**Maximum zone-centre phonon frequency without LO shift, effective electron mass and band gap of crystals that contain zinc**

Using SIESTA with LDA, I calculated the maximum zone-centre phonon frequency without LO shift, effective electron mass and band gap of 12 crystals that contain zinc, as listed below. The mean atomic mass did not need a calculation and simply followed from the chemical formula.

```
crystal	structure	max. phonon at Γ, no LO shift (cm⁻¹)	mean atomic mass (u)	electron mass (mₑ)	band gap (eV)
MgZnSe2	R-3m	281.69	62	0.2	0.39
Zn3CdO4	P-43m	540.12	47	0.1	0.47
Zn2SiSnP4	I-4	468.54	50	0.4	1.03
ZnCd3Se4	Cm	227.41	90	0.1	0.65
ZnSnO3	R32	648.04	46	0.2	1.11
CdZnS2	R3m	351.08	60	0.1	1.44
Zn2TeSe	P3m1	228.24	84	0.1	0.53
Zn4TeSe2S	P3m1	334.50	72	0.1	0.39
Mg2ZnCdO4	R-3m	632.86	36	0.3	2.01
ZnSiN2	R3m	1018.93	30	0.4	0.99
Zn2HgS3	R3m	349.32	71	0.1	0.78
NaZnCO3F	P-6m2	1530.35	24	0.4	2.29
```

There was a general tendency for a higher mean atomic mass to go with a lower maximum zone-centre phonon frequency without LO shift. One exception was ZnSnO3: its mean atomic mass was higher than that of Mg2ZnCdO4 (46 u against 36 u), yet its maximum zone-centre phonon frequency without LO shift was higher (648.04 cm⁻¹ against 632.86 cm⁻¹).